Density of states near the Fermi level and change in volume per atom across point defects in crystals that contain aluminium

For 13 point defects in crystals that contain aluminium, the density of states near the Fermi level and change in volume per atom were calculated with LDA, using VASP 6.6.1. The results are collected in the table that follows.

| crystal | crystal structure | defect | DOS within 0.4 eV of the Fermi level (states/eV per atom) | change in volume (%) |
|---|---|---|---|---|
| NbAl3 | I4/mmm | Zr-doped, cell of 36 atoms | 0.19 | 1.092 |
| AlInSbN | R3m | 14.3% Se | 0.24 | 5.410 |
| AlAg | WC type | 5.56% Si, −0.8% biaxial strain in the (0001) plane | 0.26 | 0.215 |
| Al2Cu | CdI2 type | 5.56% Zn | 0.27 | -0.534 |
| AlCu | R-3m | Ag-doped, cell of 32 atoms | 0.31 | 1.424 |
| MgAl2InSi2 | Pmn2_1 | Sn-doped, cell of 24 atoms | 0.35 | 3.111 |
| Al4CuRu | R-3m | 6.25% Zn | 0.39 | -0.239 |
| Al8Cu3Ru | C222 | Li-doped, cell of 36 atoms | 0.39 | 0.525 |
| BaAlSi | P-6m2 | La-doped, cell of 24 atoms | 0.49 | -2.853 |
| TiAl2 | I4_1/amd | Fe-doped, cell of 24 atoms | 0.53 | -1.859 |
| AlRu | CsCl type | Si-doped, cell of 32 atoms | 0.68 | -0.507 |
| TiAl3Mo3 | R3 | V-doped, cell of 35 atoms | 0.77 | -0.555 |
| ZrHf2Al | Pmm2 | Ta-doped, cell of 32 atoms | 0.89 | -0.629 |

Broadly speaking, change in volume per atom and density of states near the Fermi level move in opposite directions in this table. The trend fails for Li-doped Al8Cu3Ru against Al2Cu with 5.56% Zn: Li-doped Al8Cu3Ru leads in change in volume per atom (0.525 % against -0.534 %), but its density of states near the Fermi level is higher (0.39 states/eV per atom against 0.27 states/eV per atom). The spread in change in volume per atom is bounded by La-doped BaAlSi, at -2.853 %, and AlInSbN with 14.3% Se, at 5.410 %.